## The transverse speed of sound and Poisson's ratio of crystals of space group Fmm2 from calculation

This table holds calculated transverse speed of sound and Poisson's ratio for 14 crystals of space group Fmm2. The calculations used PET-MAD-S 1.6 and were run in UPET.

```
crystal       transverse speed of sound (km/s)  Poisson's ratio
ZrTa2MoSi2                                 3.0           0.2524
Mg2Ge2SeC2S                                3.4           0.2741
Si9GeSn2                                   3.3           0.2823
Si9Ge2Sn                                   3.5           0.2731
W2MoSi5Ge                                  4.2           0.1653
Ta2W2CN3                                   3.4           0.2375
PtRu7                                      3.2           0.2786
Cu12Sn3Sb                                  2.0           0.3483
Pb2SeS3                                    1.9           0.2953
Cs2PtH3F3                                  1.2           0.3231
TiZnCu2Se2S2                               2.1           0.3777
ZnCd3Te2Se2                                1.7           0.3290
Al3InSb2P2                                 2.8           0.2790
Zn3CdTe2Se2                                2.0           0.3016
```

In this set, TiZnCu2Se2S2 has the highest Poisson's ratio and W2MoSi5Ge the lowest Poisson's ratio, with values of 0.3777 and 0.1653. The transverse speed of sound and the Poisson's ratio tend to move in opposite directions in this set. TiZnCu2Se2S2 does not follow this: its transverse speed of sound is higher than that of Pb2SeS3 (2.1 km/s against 1.9 km/s), yet its Poisson's ratio is higher (0.3777 against 0.2953). The 3 crystals that contain zinc have a mean Poisson's ratio of 0.3361, the others a mean of 0.2735.